## Minimum direct gap, electron affinity and ionisation energy computed for films that contain oxygen

We used CP2K with PBE to calculate the minimum direct gap, electron affinity and ionisation energy of 14 films that contain oxygen, and the table summarizes what came out. Before the calculations, the structures were relaxed with a different method, LDA.

| crystal | crystal structure | film | minimum direct gap (eV) | electron affinity (eV) | ionisation energy (eV) |
|---|---|---|---|---|---|
| ZrSiO4(110) | I4_1/amd | 9.3 Å | 4.5 | 3.42 | 7.817 |
| NaCNO(11-20) | R3m | 5.2 Å | 4.5 | 1.40 | 5.876 |
| HfTiO4(100) | P-42_1m | 4.7 Å | 3.8 | 4.14 | 7.901 |
| MgSiO3(10-11) | R-3 | 11.7 Å | 3.5 | 2.01 | 5.486 |
| SiO2(001) | P4_12_12 | 5.2 Å | 3.5 | 4.25 | 7.669 |
| MgSnO3(0001) | R-3 | 4.6 Å | 3.4 | 2.20 | 5.479 |
| ZrO2(110) | I4_1/amd | 7.0 Å | 3.4 | 2.38 | 5.768 |
| LiGaO2(11-20) | R-3m | 5.8 Å | 2.7 | 3.32 | 5.967 |
| ZrHfO4(100) | Pmmn | 5.3 Å | 2.5 | 2.07 | 4.567 |
| Na4Br2O(001) | I4/mmm | 14.5 Å | 2.2 | 2.02 | 4.215 |
| TiZnMoO6(010) | Cm | 5.5 Å | 2.2 | 5.09 | 7.217 |
| RbScO2(11-20) | R-3m | 4.8 Å | 2.0 | 1.30 | 3.285 |
| Bi2SeO2(101) | I4/mmm | 7.3 Å | 1.8 | 2.85 | 4.638 |
| AgTcO4(001) | I4_1/a | 5.5 Å | 1.3 | 5.60 | 6.784 |

AgTcO4(001) stands out with the largest electron affinity, 5.60 eV, whereas the smallest value, 1.30 eV, is found for RbScO2(11-20). The ionisation energy tends to follow the electron affinity, being higher for most crystals whose electron affinity is larger. A counterexample is Bi2SeO2(101), whose electron affinity (2.85 eV) is larger than that of NaCNO(11-20) (1.40 eV) but whose ionisation energy (4.638 eV) is lower than the value for NaCNO(11-20) (5.876 eV).